### The maximum gap near the Fermi level and substitution energy of point defects in crystals that contain indium

For 11 point defects in crystals that contain indium we compute the maximum gap near the Fermi level and substitution energy with PBEsol, using Quantum ESPRESSO 7.5, and collect the results in the table below.

```
crystal	crystal structure	defect	max. gap near the Fermi level (eV)	substitution energy (eV)
Ga5InN6	R3	Si-doped, cell of 24 atoms	1.304	-0.330
CsRbIn2Te4	C2	Se-doped, cell of 32 atoms	1.511	-0.385
Al2GaInN4	Pm	Si-doped, cell of 32 atoms	1.680	-0.419
AlGaIn2N4	P3m1	Cd-doped, cell of 32 atoms	0.536	4.644
InCuO2	R-3m	Sc-doped, cell of 28 atoms	0.671	-4.725
InAlN2	P3m1	Ga-doped, cell of 36 atoms	0.620	-1.590
AlGaInP3	P3m1	Cd-doped, cell of 36 atoms	1.038	1.266
ScInCu2O4	P2/m	Cd-doped, cell of 32 atoms	1.663	1.714
Al2GaIn2P5	R3m	Sb-doped, cell of 30 atoms	1.171	0.714
Sc2Ga2InN5	R3m	Sn-doped, cell of 40 atoms	1.549	1.745
YSc2InN4	Pmmm	O-doped, cell of 32 atoms	0.707	-2.812
```

Among these crystals, Cd-doped AlGaIn2N4 has the highest substitution energy, 4.644 eV, and Sc-doped InCuO2 the lowest, -4.725 eV. The substitution energy does not follow the maximum gap near the Fermi level in any evident way here.

Throughout, the defects are neutral, and the pure elements serve as the reference for the atoms that are exchanged.